The table lists the surface energy and mean nearest-neighbour distance of 12 films that contain boron. We calculate all values with PET-OMAD-S in UPET 0.3.1.

```
crystal          crystal structure    film  surface energy (J/m²)  mean nearest-neighbour distance (Å)
CsBSe3(001)                 P2_1/c  11.8 Å                    0.3                                 2.34
Al3BAs4(11-20)                 R3m   5.8 Å                    0.6                                 2.26
Mo3B2(100)                  P4/mbm   6.0 Å                    3.4                                 2.10
TaNbB2(010)                   Amm2   8.2 Å                    3.9                                 2.08
Al2B3As5(11-20)                R3m   5.4 Å                    0.8                                 2.07
AlB2AsP2(11-20)               P3m1   8.7 Å                    1.0                                 2.02
TiB(001)                      Pnma   9.1 Å                    3.1                                 2.02
ScVB2(100)                  Pmn2_1   7.6 Å                    2.7                                 2.00
TiBeB(11-20)                 P-6m2   4.9 Å                    3.5                                 1.99
B3SbP2(11-20)                 P3m1   8.5 Å                    1.4                                 1.97
InBSbN(11-20)                 P3m1   7.2 Å                    0.4                                 1.82
SrB2C2(101)                 I4/mcm   8.9 Å                    1.3                                 1.73
```

In this table, the mean nearest-neighbour distance and the surface energy show no clear relation. TiBeB(11-20) and B3SbP2(11-20) have nearly the same mean nearest-neighbour distance (1.99 Å and 1.97 Å), but their surface energies differ clearly (3.5 J/m² and 1.4 J/m²).